### Electron affinity and minimum direct gap for a set of films that contain tellurium

Below are the electron affinity and minimum direct gap of 13 films that contain tellurium. The values are results of PBEsol calculations carried out with Quantum ESPRESSO.

```
crystal             crystal structure                     film  electron affinity (eV)  minimum direct gap (eV)
Hg3Te2Se(100)                   I-4m2                    9.1 Å                     4.5                     0.48
HfGeTe4(110)                   Cmc2_1                    7.7 Å                     4.2                     0.63
Ge3Sn2Te3S2(010)                   Cm                    6.2 Å                     4.2                     0.44
Ge2BiSbTe5(010)                    Cm                   12.1 Å                     4.1                     0.50
PbTe(110)                   rock salt                   13.6 Å                     4.1                     0.77
GeSnSb2Te3Se2(010)                 Cm                   11.8 Å                     4.0                     0.58
ZnCd4Te5(11-20)                   R3m                    9.1 Å                     3.8                     1.48
BeTe(110)                           –  12 Å, Te at the surface                     3.7                     2.11
ZnCdHgTe3(010)                   Imm2                    4.5 Å                     3.6                     1.54
CdTe(10-10)                  wurtzite                    4.0 Å                     3.6                     1.75
LaTeF(100)                     P4/nmm                    4.3 Å                     3.4                     2.17
CaTe(001)                   rock salt                   12.6 Å                     3.1                     1.55
BaTe(110)                   rock salt                    9.8 Å                     2.6                     1.71
```

The minimum direct gap is largest for LaTeF(100) (2.17 eV) and smallest for Ge3Sn2Te3S2(010) (0.44 eV). There is a tendency for the minimum direct gap to be smaller in crystals whose electron affinity is larger. This does not hold for BeTe(110) and CaTe(001): BeTe(110) has the larger electron affinity of the two, 3.7 eV compared with 3.1 eV, while its minimum direct gap of 2.11 eV is larger than the 1.55 eV of CaTe(001). HfGeTe4(110) and Ge2BiSbTe5(010) form another exception. Although HfGeTe4(110) has a larger electron affinity than Ge2BiSbTe5(010) (4.2 eV and 4.1 eV), the minimum direct gap of HfGeTe4(110) (0.63 eV) is larger than that of Ge2BiSbTe5(010) (0.50 eV). The mean minimum direct gap is 0.54 eV for the 4 crystals that contain germanium and 1.51 eV for all other crystals in the table.